**Crystals of three elements: effective hole mass and band gap**

For 15 crystals of three elements, effective hole mass and band gap were computed at the GLLB-SC level with GPAW, as listed below. All geometries come from a prior relaxation with PBE. Unlike the other columns, mean atomic mass follows directly from the formula.

```
crystal	hole mass (mₑ)	mean atomic mass (u)	band gap (eV)
Ga3As2P (Cm)	0.16	65.0	1.2
GaInN2 (P3m1)	0.23	53.1	0.9
MgSnP2 (I-42d)	0.34	51.2	2.4
MgHgS2 (R3m)	0.41	72.3	1.8
Tl3BrCl2 (P-6m2)	0.53	127.3	4.1
Mg3Te2Se (P3m1)	0.55	67.8	3.8
SiSn3C4 (P-43m)	0.56	54.0	2.4
Mg5ZnSe6 (R3)	0.62	55.1	4.2
AlCuS2 (I-42d)	0.74	38.7	3.6
In2SeS (Pmn2_1)	0.78	85.2	2.2
NaLiSe (half-Heusler)	0.91	36.3	5.1
Si2SeS3 (C2)	1.50	38.6	4.9
HfTiO4 (P-42_1m)	3.02	48.4	4.4
ZnGeO3 (R3c)	3.16	37.2	3.0
Sc2Si2O7 (C2/m)	3.20	23.5	7.9
```

Of all entries, Sc2Si2O7 reaches the largest band gap (7.9 eV), while GaInN2 has the smallest (0.9 eV). Where the effective hole mass is larger, the band gap is usually larger too. The trend breaks for In2SeS and Tl3BrCl2. Although the effective hole mass of In2SeS is larger, at 0.78 mₑ against 0.53 mₑ, its band gap of 2.2 eV is smaller than the 4.1 eV of Tl3BrCl2. Another case is ZnGeO3 against Mg5ZnSe6. The effective hole mass is 3.16 mₑ for ZnGeO3 and 0.62 mₑ for Mg5ZnSe6, so ZnGeO3 has the larger effective hole mass. Its band gap, however, is smaller, at 3.0 eV compared with 4.2 eV for Mg5ZnSe6.